Listed below are the mean nearest-neighbour distance, effective electron mass and band gap of 8 single layers that contain bromine, as calculated with PBE+D3(BJ) in VASP.

```json
[
  {"crystal": "ZrAsBr", "mean nearest-neighbour distance (Å)": 2.69, "electron mass (mₑ)": 1.744, "band gap (eV)": 1.66},
  {"crystal": "AuBr", "mean nearest-neighbour distance (Å)": 2.50, "electron mass (mₑ)": 1.613, "band gap (eV)": 1.95},
  {"crystal": "WPBr", "mean nearest-neighbour distance (Å)": 2.51, "electron mass (mₑ)": 1.402, "band gap (eV)": 0.39},
  {"crystal": "BaIBr", "mean nearest-neighbour distance (Å)": 3.30, "electron mass (mₑ)": 0.878, "band gap (eV)": 4.45},
  {"crystal": "InBr3", "mean nearest-neighbour distance (Å)": 2.71, "electron mass (mₑ)": 0.599, "band gap (eV)": 2.93},
  {"crystal": "BiBr3", "mean nearest-neighbour distance (Å)": 2.89, "electron mass (mₑ)": 0.501, "band gap (eV)": 2.98},
  {"crystal": "AgSbBr4", "mean nearest-neighbour distance (Å)": 2.82, "electron mass (mₑ)": 0.438, "band gap (eV)": 1.44},
  {"crystal": "PbIBr", "mean nearest-neighbour distance (Å)": 3.12, "electron mass (mₑ)": 0.308, "band gap (eV)": 2.76}
]
```

Across the table, a larger band gap is mostly found in crystals whose mean nearest-neighbour distance is larger. For AgSbBr4 and AuBr the tendency is reversed: mean nearest-neighbour distance 2.82 Å against 2.50 Å, band gap 1.44 eV against 1.95 eV, so AgSbBr4 has the larger mean nearest-neighbour distance but the smaller band gap. The largest mean nearest-neighbour distance in the table belongs to BaIBr, at 3.30 Å, and the smallest to AuBr, at 2.50 Å.